Using GPAW with LDA, the formation energy and band gap were calculated for 14 crystals of space group Cmm2. The table below shows what came out. The mean atomic mass is not a result of the calculations. It follows directly from the chemical formula.

```
crystal,formation energy (eV/atom),mean atomic mass (u),band gap (eV)
CaHfCo5Ni5,-0.07,67.22,0.000
Si2Ge3Sn2C,0.26,65.44,0.000
Ta2Si2Ge3C,0.20,81.00,0.000
ZnIn2Se2S2,-0.64,73.87,0.949
CaZrCo5Ni5,-0.08,59.95,0.000
ZnAl2Se2S2,-0.95,48.77,2.038
ZnCd3Se2S2,-0.65,78.08,0.784
Al3GaSb2As2,-0.26,68.00,0.435
LuHf2NbO8,-3.62,62.74,2.741
CaTaCo5Ni5,0.04,67.43,0.000
HfSiGe2O8,-2.64,39.99,2.401
Nb2Si2Ge3C,0.22,58.99,0.000
ZrGeSn2O8,-2.43,44.11,2.147
Si2Ge3Pb2C,0.44,87.56,0.000
```

Comparing any two crystals in the table, the one with the higher formation energy will usually have the smaller band gap. This is a general pattern rather than a rule without exceptions. We can see an exception when we compare ZnIn2Se2S2 with ZnCd3Se2S2. ZnIn2Se2S2 has the higher formation energy (-0.64 eV/atom against -0.65 eV/atom), and yet its band gap of 0.949 eV is larger than the 0.784 eV of ZnCd3Se2S2.